### Maximum shift of a host atom and outward shift of the neighbours of sulfur vacancies

For 9 sulfur vacancies we calculated the maximum shift of a host atom and outward shift of the neighbours with MACE-MPA-0, using MACE. The results are collected in the table below.

```
crystal    crystal structure                                                               defect  max. shift of a host atom (Å)  mean outward shift of neighbours (Å)
Cd2SeS                  P3m1                            S vacancy (site 1 of 2), cell of 31 atoms                          0.876                                  -0.4
MgZn4SeS4                R3m                            S vacancy (site 1 of 4), cell of 29 atoms                          0.698                                  -0.4
ScAgS2                   R3m                            S vacancy (4-fold site), cell of 27 atoms                          1.638                                  -0.3
Mg2SeS                   R3m                            S vacancy (site 2 of 2), cell of 31 atoms                          0.411                                  -0.2
Sn4S5                   I4/m                            S vacancy (5-fold site), cell of 35 atoms                          0.298                                   0.0
MnS2                    Pa-3                                          S vacancy, cell of 23 atoms                          0.132                                   0.0
Mg6ZnS7                 R-3m                            S vacancy (site 3 of 4), cell of 41 atoms                          0.117                                   0.1
CsLaS2                  R-3m  S vacancy, +2% biaxial strain in the (0001) plane, cell of 27 atoms                          0.237                                   0.2
HfSeS                      –                                   S vacancy, sheet, cell of 35 atoms                          0.378                                   0.4
```

Sorting by maximum shift of a host atom and by outward shift of the neighbours gives broadly opposite orders, since crystals with a larger maximum shift of a host atom tend to have a smaller outward shift of the neighbours. The S vacancy in HfSeS and the S vacancy in MnS2 go against this tendency. The maximum shift of a host atom of the S vacancy in HfSeS (0.378 Å) is larger than that of the S vacancy in MnS2 (0.132 Å), yet its outward shift of the neighbours (0.4 Å) is larger than the outward shift of the neighbours of the S vacancy in MnS2 (0.0 Å).